**Worked example: Young's modulus, elastic constant C13 and density of crystals that contain arsenic**

All the values in the table below come from calculations, not measurements: PBEsol in VASP was used to work out the Young's modulus, elastic constant C13 and density of 8 crystals that contain arsenic.

```
crystal      structure  Young's modulus (GPa)  C13 (GPa)  density (g/cm³)
Li5HfAs2N       P4/mmm                    122       18.9             4.77
Ga3AlAs4           R3m                    105       34.3             4.89
Al6Sb2AsP3        P3m1                     95       37.5             3.36
Al5SbAs4           R3m                     93       35.8             3.83
Al5Sb3As2        I-4m2                     82       45.2             4.05
Ga2In2SbAs3        R3m                     75       30.9             5.52
AlIn3As4         P-4m2                     74       45.8             5.20
MgSnAs2          I-42d                     57       42.6             4.41
```

In this table, the density and the Young's modulus show no clear relation to each other.